**Table of formation energy and density, crystals that contain cadmium**

Calculated values of formation energy and density follow for 10 crystals that contain cadmium. Method: rev-vdW-DF2. Program: VASP.

```
crystal     structure  formation energy (eV/atom)  density (g/cm³)
CdSnS2            R3m                     -0.4146              4.4
ZnCdH4O4         P2/m                     -1.1492              4.5
CdSnSe2         P-6m2                     -0.2498              4.8
CdSnS2           P4mm                     -0.3702              5.0
CdSnI3Br           Cm                     -0.8804              5.2
CdSn3Se4         C2/m                     -0.4279              6.1
Cd2SeS         P4/mmm                     -0.5414              6.4
Cd2TeSe          R-3m                     -0.3658              7.0
InCd             R-3m                      0.0277              7.7
CdCu2Pb3O6       P4mm                     -0.9442              8.4
```

The formation energy of InCd is the highest in the set (0.0277 eV/atom). The formation energy of ZnCdH4O4 is the lowest (-1.1492 eV/atom). There is no clear trend between the formation energy and the density here. With -0.3702 eV/atom and -0.3658 eV/atom, CdSnS2 (P4mm) and Cd2TeSe match in formation energy. In density they differ, at 5.0 g/cm³ and 7.0 g/cm³.